### The minimum direct gaps of crystals that contain phosphorus

The 8 crystals that contain phosphorus in the table below are compared by their minimum direct gaps, which were computed with Elk 10.4.9 at the LDA level. These calculations start from crystal structures which had been relaxed with r2SCAN beforehand. It should be said that the mean atomic mass does not come from the calculations but simply from the formula of each crystal.

| crystal | minimum direct gap (eV) | mean atomic mass (u) |
|---|---|---|
| AlInAsP (Pmm2) | 0.87 | 62 |
| Sn3P4 (P-43m) | 0.83 | 69 |
| BP (wurtzite) | 2.72 | 21 |
| Li5PS4Cl2 (Amm2) | 2.71 | 22 |
| InP (wurtzite) | 0.42 | 73 |
| Si3P4 (P-43m) | 0.45 | 30 |
| GaInP2 (P-4m2) | 0.71 | 62 |
| Al3AsP2 (Imm2) | 1.48 | 36 |

The minimum direct gap and the mean atomic mass appear to be inversely linked, since a larger minimum direct gap generally comes with a lower mean atomic mass in this set. AlInAsP does not follow this trend, however: its minimum direct gap is larger than that of Si3P4 (0.87 eV against 0.45 eV), yet its mean atomic mass, 62 u, is higher than the 30 u of Si3P4. The two ends of the range of minimum direct gap are BP, with the largest minimum direct gap of 2.72 eV, and InP, with the smallest minimum direct gap of 0.42 eV.